The maximum atomic spin moments of 11 crystals of space group P-3m1 that contain oxygen follow. They were calculated with FLEUR, using WC. The crystal structures were relaxed beforehand with a different method, PBEsol. The mean atomic mass is not a calculated result. It follows from the formula.

```
crystal    mean atomic mass (u)  max. spin moment of an atom (μB)
Pr2SO2                    69.18                             1.899
Pr2SeO2                   78.56                             1.908
Pr2O3                     65.96                             1.909
Pr2TeO2                   88.28                             1.918
MnCoAg2O4                 49.20                             2.056
Li4ZnFeO4                 21.30                             3.526
Li2FeO2                   20.34                             3.527
Ce2GdO3                   80.91                             6.815
GdLuO3                    76.04                             6.879
Gd2SeO2                   85.09                             6.892
Gd2O3                     72.50                             6.896
```

In this table the mean atomic mass and the maximum atomic spin moment show no clear relation. Crystals that contain gadolinium: 4 entries, mean maximum atomic spin moment 6.870 μB. All others: mean maximum atomic spin moment 2.392 μB.